We used VASP 6.6.1 with r2SCAN to calculate the band gap and density of 21 crystals that contain phosphorus, and the table summarizes what came out. The mean atomic mass needs no calculation, as it follows from the formula alone.

```
crystal      structure  band gap (eV)  density (g/cm³)  mean atomic mass (u)
TiOsP            P-62m           0.00           10.733                  89.7
LiNi6P4          P-6m2           0.00            6.324                  43.9
CaRu2P2         I4/mmm           0.00            6.229                  60.8
Ba4Bi2PN          Amm2           0.00            5.872                 126.5
Cd3BiAs2P        P-6m2           0.00            5.669                 103.9
In4As2PN           I-4           0.00            5.668                  81.8
BaCd2P2          P-3m1           1.12            5.462                  84.8
Zn2PBr            R-3m           0.00            5.221                  60.4
AlIn4As4P         Imm2           0.57            5.088                  81.7
BiPSe4            Cmcm           0.60            4.950                  92.6
Zn3AlAs2P        P-6m2           0.00            4.901                  57.7
Al8Bi3Sb3P2       P3m1           0.00            4.710                  79.4
Y4AsPSe3         P-6m2           0.00            4.679                  77.6
B3As2P            Imm2           1.32            4.547                  35.5
ZnSnP2           I-42d           1.27            4.526                  61.5
B3SbP2          Cmc2_1           0.65            4.393                  36.0
B5As2P3           Imm2           1.27            3.964                  29.7
Al5GaAs5P           Cm           1.73            3.765                  50.9
TiPO4             Cmcm           0.00            3.692                  23.8
NaScPBr            R3m           2.44            3.181                  44.7
Al2AsP          Pmc2_1           2.04            3.067                  40.0
```

Of all the crystals listed, TiOsP has the highest density (10.733 g/cm³) and Al2AsP the lowest (3.067 g/cm³). The density tends to run against the band gap, being lower for most crystals whose band gap is larger. A counterexample is BaCd2P2, whose band gap (1.12 eV) is larger than that of TiPO4 (0.00 eV) but whose density (5.462 g/cm³) is higher than the value for TiPO4 (3.692 g/cm³).